### Results for crystals of the Cu3Au type: shear modulus, elastic constant C44, volume per atom and elastic constant C11

For this sheet I ran optB86b-vdW calculations in VASP on 7 crystals of the Cu3Au type. The table gives the resulting shear modulus, elastic constant C44, volume per atom and elastic constant C11.

| crystal | shear modulus (GPa) | C44 (GPa) | volume per atom (Å³) | C11 (GPa) |
|---|---|---|---|---|
| ThSn3 | 32.70 | 45 | 26.425 | 101.16 |
| ScIn3 | 24.22 | 23 | 22.661 | 95.08 |
| ScAl3 | 69.86 | 71 | 17.111 | 179.63 |
| ScSi3 | 43.22 | 58 | 15.555 | 132.25 |
| ScIr3 | 123.52 | 180 | 15.121 | 354.59 |
| FePt3 | 83.01 | 104 | 14.679 | 318.95 |
| Ni3Pt | 94.16 | 132 | 11.937 | 295.67 |

The volume per atom and the shear modulus tend to move in opposite directions: where the volume per atom is larger, the shear modulus is mostly lower. I note an exception in ThSn3 and ScIn3: ThSn3 has the larger volume per atom (26.425 Å³, against 22.661 Å³ for ScIn3), while its shear modulus of 32.70 GPa is higher than the 24.22 GPa of ScIn3. In this table ThSn3 has the largest volume per atom, 26.425 Å³, and Ni3Pt the smallest, 11.937 Å³.